# Minimum direct gaps of crystals of space group P3m1

The table below lists the minimum direct gaps of 14 crystals of space group P3m1, which I calculated with LDA in SIESTA. The geometries come from an earlier relaxation with r2SCAN. The column with the mean atomic mass comes from the formula alone.

| crystal | mean atomic mass (u) | minimum direct gap (eV) |
|---|---|---|
| AlBN2 | 16.45 | 4.767 |
| MgZn2O3 | 33.84 | 1.378 |
| Sc3In4BN8 | 44.81 | 0.563 |
| Al5In3P8 | 45.45 | 1.260 |
| Ga5InN6 | 45.62 | 0.804 |
| Al2Ga6AsP7 | 47.75 | 1.218 |
| Sc3GaIn4N8 | 48.50 | 0.931 |
| YSc3In4N8 | 49.69 | 1.129 |
| Mg5Hg3SeS7 | 64.17 | 0.685 |
| AlIn2AsP2 | 65.58 | 0.866 |
| GaIn3P4 | 67.26 | 0.327 |
| AlIn5As2P4 | 72.90 | 0.353 |
| Cd2SeS | 83.96 | 0.550 |
| Zn5HgTe6 | 107.76 | 0.429 |

Crystals with a higher mean atomic mass tend to have a smaller minimum direct gap, though not in every case. Not every crystal fits. Compared with Sc3In4BN8, YSc3In4N8 has a higher mean atomic mass (49.69 u versus 44.81 u) but a larger minimum direct gap (1.129 eV versus 0.563 eV). AlBN2 has the largest minimum direct gap in the table, at 4.767 eV, and GaIn3P4 the smallest minimum direct gap, at 0.327 eV.